The table below lists the ionisation energy, surface energy, electron affinity and minimum direct gap of 11 films that contain vanadium, calculated with PBEsol in VASP 6.6.1.

```
crystal	crystal structure	film	ionisation energy (eV)	surface energy (J/m²)	electron affinity (eV)	minimum direct gap (eV)
VGaC2(11-20)	R3m	6.5 Å	4.387	2.0	3.91	0.67
VGaS4(110)	Cmcm	5.6 Å	4.685	0.8	3.80	0.89
V2O5(010)	Pmmn	17.5 Å	6.660	0.7	5.65	1.51
Ca2VN3(001)	C2/c	17.2 Å	4.541	1.1	2.99	1.57
BiVO4(110)	I4_1/amd	7.7 Å	7.483	0.6	5.28	2.20
ScVO4(101)	I4_1/a	13.2 Å	6.551	0.8	4.07	2.50
V2CdO6(010)	C2/m	3.5 Å	7.639	0.6	5.17	2.52
CaV2O6(110)	C2/m	6.8 Å	7.525	0.5	4.67	2.87
LaYV2O8(100)	I-4m2	10.9 Å	7.098	0.5	4.33	3.00
NaVO3(001)	C2/c	5.5 Å	7.345	0.4	4.14	3.22
YVO4(100)	I4_1/amd	3.6 Å	7.046	0.6	3.73	3.51
```

The surface energy and the ionisation energy tend to move in opposite directions: where the surface energy is higher, the ionisation energy is mostly lower. The tendency does not hold for V2CdO6(010) and NaVO3(001). Although the surface energy of V2CdO6(010) is higher (0.6 J/m², compared with 0.4 J/m²), its ionisation energy of 7.639 eV is higher than the 7.345 eV of NaVO3(001). The surface energy ranges from 0.4 J/m² for NaVO3(001) to 2.0 J/m² for VGaC2(11-20).